Computed density of states near the Fermi level, work function and maximum atomic spin moment for films with (110) faces that contain nickel

Calculations with r2SCAN, carried out in VASP, provide the density of states near the Fermi level, work function and maximum atomic spin moment of the 19 films with (110) faces that contain nickel listed in the table below. The calculations were performed on crystal structures that had first been relaxed with PBEsol.

```
crystal,crystal structure,film,DOS within 0.2 eV of the Fermi level (states/eV per atom),work function (eV),max. spin moment of an atom (μB)
CoNiPd2(110),Pmmm,4.3 Å,1.059,4.99,2.2
CoNiCu2(110),Pmmm,8.1 Å,0.711,4.90,2.0
FeNi(110),P4/mmm,3.5 Å,0.878,4.58,3.1
MnFe2Ni3(110),Pmmm,6.1 Å,0.782,4.78,3.8
Fe3Ni5Ru2(110),–,"9 Å, Ru at the surface",0.667,4.78,3.0
MnNiSb(110),half-Heusler,6.2 Å,0.295,4.48,4.0
CoNiPt(110),I4mm,9.3 Å,0.924,5.03,2.2
FeCoNi2(110),Pmmm,6.0 Å,0.724,4.98,3.1
Ni(110),fcc,3.7 Å,1.258,4.30,0.8
NiPt(110),P4/mmm,9.5 Å,1.063,5.25,1.0
Fe2CoNi(110),Pmmm,8.1 Å,0.947,4.94,3.0
Co2Ni(110),I4/mmm,8.6 Å,0.830,4.55,2.0
MnFe3NiPt(110),P4mm,5.4 Å,0.712,4.66,3.9
Ni2Cu3(110),I4/mmm,5.3 Å,0.814,4.82,0.5
MnNi2Sb(110),Heusler,6.3 Å,0.680,4.54,4.1
MnNi2Sn(110),Heusler,6.3 Å,0.463,4.58,4.0
NiCu(110),P4/mmm,3.5 Å,1.007,4.83,0.7
Co2NiPd(110),Pmmm,8.3 Å,0.853,4.91,2.0
FeNi2Pt(110),Pmmm,6.3 Å,0.785,5.09,3.2
```

As a general tendency, rather than a rule, the crystals with a larger maximum atomic spin moment are those with a lower density of states near the Fermi level. Compared with Ni2Cu3(110), CoNiPd2(110) has the larger maximum atomic spin moment (2.2 μB against 0.5 μB) and nevertheless the higher density of states near the Fermi level (1.059 states/eV per atom against 0.814 states/eV per atom), contrary to the tendency.